## Longitudinal speed of sound, minimum optical phonon frequency and transverse speed of sound across crystals that contain hafnium

This table holds calculated values of longitudinal speed of sound, minimum optical phonon frequency and transverse speed of sound for 13 crystals that contain hafnium. The calculations used PET-MAD-S 1.6 and were run in UPET. The mean atomic mass is not a result of the calculations. It follows directly from the formula.

\begin{tabular}{lrrrrr}
\hline
crystal & structure & longitudinal speed of sound (km/s) & mean atomic mass (u) & min. optical phonon at Γ (cm⁻¹) & transverse speed of sound (km/s) \\
\hline
HfTaNb2N4 & P3m1 & 6.88 & 75 & 102.79 & 4.29 \\
Zr3Hf2N5 & R-3m & 6.33 & 70 & 86.63 & 3.67 \\
HfNF & half-Heusler & 5.63 & 70 & 224.40 & 2.69 \\
ZrHfC2 & P4/mmm & 6.72 & 73 & 165.02 & 4.18 \\
Hf4SeS7 & R3m & 3.80 & 85 & 53.87 & 2.24 \\
HfTi4CN4 & Imm2 & 7.98 & 44 & 132.87 & 4.68 \\
ZrHf2NbN4 & Cmmm & 5.91 & 75 & -97.12 & 3.20 \\
Hf3TaC4 & Pm-3m & 5.93 & 96 & 123.44 & 3.60 \\
Hf2Ti2CN3 & Cm & 6.79 & 63 & 123.12 & 4.04 \\
Hf2Ti2SeS7 & Cm & 4.24 & 63 & 63.00 & 2.48 \\
HfTi2VN4 & Pmm2 & 7.92 & 48 & 188.23 & 4.76 \\
HfTiPt2S8 & C2/m & 3.56 & 73 & -76.80 & 2.00 \\
Hf2TiC2N & P3m1 & 6.60 & 74 & 108.68 & 4.03 \\
\hline
\end{tabular}

The longitudinal speed of sound and the transverse speed of sound tend to move together. Where the longitudinal speed of sound is higher, the transverse speed of sound is mostly higher too. An exception appears between HfTi4CN4 (longitudinal speed of sound 7.98 km/s, transverse speed of sound 4.68 km/s) and HfTi2VN4 (longitudinal speed of sound 7.92 km/s, transverse speed of sound 4.76 km/s). The longitudinal speed of sound is higher for HfTi4CN4, but its transverse speed of sound is lower. Crystals that contain sulfur (3 in the table) reach a mean longitudinal speed of sound of 3.87 km/s, compared with 6.67 km/s for the rest. No crystal in the table exceeds the longitudinal speed of sound of HfTi4CN4, and none falls below that of HfTiPt2S8. The phonon table lists imaginary frequencies as negative values. Any such value shows that the structure in its present form is not stable.